Crystals of space group Pc, calculated formation energy and minimum direct gap

GPAW 26.7.0 calculations with PBE give the formation energy and minimum direct gap listed here for 7 crystals of space group Pc.

\begin{tabular}{lrr}
\hline
crystal & formation energy (eV/atom) & minimum direct gap (eV) \\
\hline
WSnO5 & -1.78 & 1.24 \\
WPbO5 & -1.50 & 0.95 \\
ZrTiO4 & -3.22 & 2.90 \\
CsRbI8 & -0.83 & 1.79 \\
CsRbCl8 & -0.90 & 2.48 \\
CsRbBr8 & -0.91 & 2.07 \\
HfWO5 & -2.60 & 1.05 \\
\hline
\end{tabular}

The minimum direct gap does not follow the formation energy in any clear way here.